## Ionisation energy, electron affinity and minimum direct gap of films that contain zinc from calculation

Calculated ionisation energy, electron affinity and minimum direct gap of 8 films that contain zinc are collected in the table. All values were obtained with r2SCAN in the unnamed code. The crystal structures had been relaxed with PBE before these calculations.

| crystal | crystal structure | film | ionisation energy (eV) | electron affinity (eV) | minimum direct gap (eV) |
|---|---|---|---|---|---|
| MgZn3Se2S2(11-20) | P3m1 | 8.0 Å | 6.3 | 3.423 | 2.842 |
| Mg2ZnCdO4(010) | Cm | 8.4 Å | 5.9 | 3.812 | 2.048 |
| Ba2ZnMoO6(110) | Fm-3m | 8.7 Å | 5.7 | 3.802 | 1.866 |
| Mg2ZnO3(001) | Immm | 9.1 Å | 4.6 | 2.681 | 1.887 |
| ZnS(10-10) | P6_3mc | 13.3 Å | 6.1 | 3.773 | 2.297 |
| MgZnCdO3(11-20) | P3m1 | 6.3 Å | 5.3 | 3.981 | 1.367 |
| ZnCdTeSe(11-20) | R3m | 19.7 Å | 5.7 | 4.232 | 1.454 |
| ZnCdSe2(11-20) | R3m | 12.6 Å | 6.0 | 4.233 | 1.755 |

Crystals with a larger electron affinity tend to have a smaller minimum direct gap. Compared with Mg2ZnO3(001), ZnS(10-10) has a larger electron affinity (3.773 eV against 2.681 eV) but a larger minimum direct gap (2.297 eV against 1.887 eV), contrary to the trend.